### Calculated volumes per atom for crystals that contain titanium

This table gives calculated values of the volumes per atom for 7 crystals that contain titanium, obtained with r2SCAN+rVV10 in VASP 6.6.1. The mean atomic mass follows from the formula of each crystal and therefore does not depend on the calculations.

| crystal | structure | mean atomic mass (u) | volume per atom (Å³) |
|---|---|---|---|
| SrTiO3 | R3m | 37 | 11.92 |
| CaTiO3 | R3m | 27 | 11.50 |
| Ti4GeC3 | P-43m | 38 | 15.25 |
| TiGeO3 | R-3 | 34 | 13.73 |
| TiNb | P-3m1 | 70 | 17.75 |
| TiO2 | Pbcn | 27 | 10.20 |
| MgTiO3 | R3m | 24 | 11.63 |

Sorted by volume per atom, the crystals fall roughly into the same order by mean atomic mass. A larger volume per atom usually comes with a higher mean atomic mass. Compare MgTiO3 (volume per atom 11.63 Å³, mean atomic mass 24 u) with TiO2 (volume per atom 10.20 Å³, mean atomic mass 27 u). The volume per atom is larger for MgTiO3, but the mean atomic mass is lower, contrary to the tendency.